**Comparing work function and density of states near the Fermi level across films with (010) faces**

Here we look at 6 films with (010) faces. For each one the table gives work function and density of states near the Fermi level, calculated with optB86b-vdW using VASP 6.6.1. These results rest on structures relaxed with PBEsol, which is another method than the one used here.

| crystal | crystal structure | film | work function (eV) | DOS within 0.2 eV of the Fermi level (states/eV per atom) |
|---|---|---|---|---|
| CoNiSiGe(010) | Pmn2_1 | 5.3 Å | 4.8 | 0.99 |
| W3Si5Ge(010) | Fmm2 | 20.5 Å | 4.5 | 0.37 |
| ZrPtSi2(010) | Pmn2_1 | 11.5 Å | 3.9 | 0.47 |
| Nb2GeS(010) | Imm2 | 3.5 Å | 4.8 | 0.88 |
| MnFeCo2(010) | – | 8 Å, Mn at the surface | 5.0 | 1.04 |
| PtGe2(010) | Pnnm | 9.3 Å | 4.8 | 0.61 |

The work function is largest for MnFeCo2(010) (5.0 eV) and smallest for ZrPtSi2(010) (3.9 eV). For most crystals here, the work function and the density of states near the Fermi level change in the same direction. A larger work function usually comes with a higher density of states near the Fermi level. The tendency does not hold everywhere. Take W3Si5Ge(010) and ZrPtSi2(010). The work function of W3Si5Ge(010) is 4.5 eV and that of ZrPtSi2(010) is 3.9 eV, so W3Si5Ge(010) has the larger work function. Even so, the density of states near the Fermi level of W3Si5Ge(010) is lower than that of ZrPtSi2(010), 0.37 states/eV per atom compared with 0.47 states/eV per atom. For the work function, a mean of 4.4 eV holds for the 3 crystals that contain silicon, and a mean of 4.9 eV for the others.